## Volume per atom, band gap and lattice parameter c of crystals of space group R-3

This table holds volume per atom, band gap and lattice parameter c for 11 crystals of space group R-3. The values come from PBE+U calculations run in SIESTA 5.4.2. The mean atomic mass is not a result of the calculations. It follows directly from the formula.

| crystal | mean atomic mass (u) | volume per atom (Å³) | band gap (eV) | c (Å) |
|---|---|---|---|---|
| Li2NbBiO6 | 41.2 | 11.928 | 0.913 | 14.7038 |
| MgTiO3 | 24.0 | 10.746 | 3.680 | 14.0788 |
| TiRuO3 | 39.4 | 10.737 | 0.441 | 12.9387 |
| ZnGeO3 | 37.2 | 10.440 | 1.954 | 14.0160 |
| MgGeO3 | 29.0 | 10.324 | 3.222 | 13.9664 |
| Li2NbVO6 | 25.4 | 10.183 | 1.493 | 13.2244 |
| MnCoO3 | 32.4 | 10.043 | 0.000 | 13.8130 |
| MnNiO3 | 32.3 | 9.877 | 1.717 | 13.7564 |
| Li8SnO6 | 18.0 | 9.284 | 3.481 | 15.5795 |
| Li8HfO6 | 22.0 | 9.192 | 5.311 | 15.5837 |
| Li8TiO6 | 13.3 | 8.680 | 3.619 | 15.2303 |

- The mean atomic mass and the volume per atom tend to rise together: a higher mean atomic mass usually comes with a larger volume per atom.
- An exception appears with MnCoO3 (mean atomic mass 32.4 u, volume per atom 10.043 Å³) and MgTiO3 (mean atomic mass 24.0 u, volume per atom 10.746 Å³): the crystal with the higher mean atomic mass, MnCoO3, has the smaller volume per atom.
- Likewise, MnNiO3 has a higher mean atomic mass than Li2NbVO6 (32.3 u and 25.4 u), but the volume per atom of MnNiO3 is smaller, at 9.877 Å³ for MnNiO3 against 10.183 Å³ for Li2NbVO6.